**Computed ionisation energy, band gap, electron affinity and surface energy for a set of films with (11-20) faces**

All entries in the table below, the ionisation energy, band gap, electron affinity and surface energy of 12 films with (11-20) faces, are results of calculations with PBEsol performed in VASP.

\begin{tabular}{lrrrrrr}
\hline
crystal & crystal structure & film & ionisation energy (eV) & band gap (eV) & electron affinity (eV) & surface energy (J/m²) \\
\hline
ZnS(11-20) & P6\_3mc & 5.7 Å & 6.2 & 2.703 & 3.5 & 0.54 \\
Al2B3As5(11-20) & R3m & 7.2 Å & 5.1 & 0.549 & 4.6 & 0.74 \\
AlAuO2(11-20) & R-3m & 5.8 Å & 4.8 & 0.754 & 4.0 & 1.33 \\
AlBP2(11-20) & P3m1 & 7.0 Å & 5.2 & 1.111 & 4.1 & 0.68 \\
ZnHgSe2(11-20) & P3m1 & 6.2 Å & 5.7 & 1.501 & 4.2 & 0.23 \\
AlGa4P2N3(11-20) & R3m & 3.4 Å & 5.8 & 2.328 & 3.4 & 0.54 \\
Ga3As2P(11-20) & P3m1 & 9.9 Å & 5.0 & 0.721 & 4.3 & 0.73 \\
Cs2O(11-20) & R-3m & 12.4 Å & 2.2 & 0.834 & 1.3 & 0.20 \\
Zn3BeSeS3(11-20) & P3m1 & 9.4 Å & 5.8 & 2.502 & 3.3 & 0.36 \\
MnCdTeSe(11-20) & R3m & 4.4 Å & 4.7 & 0.559 & 4.2 & 0.29 \\
Al2In3As2P3(11-20) & R3m & 6.1 Å & 5.3 & 0.544 & 4.8 & 0.70 \\
AlAgS2(11-20) & P3m1 & 5.2 Å & 5.5 & 0.867 & 4.6 & 0.66 \\
\hline
\end{tabular}

Crystals with a larger band gap mostly show a higher ionisation energy too, even if a few do not follow this pattern. A counterexample is provided by Cs2O(11-20) and Al2In3As2P3(11-20). With a band gap of 0.834 eV, Cs2O(11-20) lies above Al2In3As2P3(11-20) at 0.544 eV, but its ionisation energy, at 2.2 eV, is lower than the 5.3 eV found for Al2In3As2P3(11-20). The 3 crystals that contain zinc have a mean ionisation energy of 5.9 eV, the others one of 4.8 eV.